The table below lists the change in volume per atom and substitution energy of 13 aluminium-doped crystals, all calculated with PET-OMat-S in UPET 0.3.1.

```
crystal     crystal structure                      defect  change in volume (%)  substitution energy (eV)
MgZn3Cd2O6               P3m1  Al-doped, cell of 36 atoms                  -2.4                    -4.580
Ga2InN3                    Cm  Al-doped, cell of 24 atoms                  -3.4                    -2.918
Mg2ZnO3                  P2/m  Al-doped, cell of 48 atoms                   0.2                    -1.940
Ga5InP6                  P3m1  Al-doped, cell of 36 atoms                   0.0                    -0.429
Ga2Te5                   I4/m  Al-doped, cell of 56 atoms                   0.1                    -0.286
NiSi                     Pnma  Al-doped, cell of 32 atoms                   0.4                    -0.127
Si5Ge2Sn                 P3m1  Al-doped, cell of 32 atoms                   0.3                     0.181
Si7Ge5                   P3m1  Al-doped, cell of 36 atoms                   0.9                     0.427
HfSiC2                   P3m1  Al-doped, cell of 72 atoms                   0.4                     0.491
MgPbTeSe                  R3m  Al-doped, cell of 28 atoms                  -1.5                     0.719
NbB                      Cmcm  Al-doped, cell of 28 atoms                   3.3                     2.481
TiNiSi4                  R-3m  Al-doped, cell of 24 atoms                   3.5                     2.620
CoNi3Si8                Pm-3m  Al-doped, cell of 24 atoms                   4.3                     3.019
```

The data suggest that the change in volume per atom tends to increase with the substitution energy, even if not every crystal follows this. Al-doped MgPbTeSe goes against this. Its substitution energy is higher than that of Al-doped NiSi (0.719 eV against -0.127 eV), yet its change in volume per atom is smaller (-1.5 % against 0.4 %). Of the crystals in the table, Al-doped CoNi3Si8 has the highest substitution energy (3.019 eV) and Al-doped MgZn3Cd2O6 has the lowest substitution energy (-4.580 eV). All defects considered here are neutral, and the energies refer to exchanging atoms with the pure elements.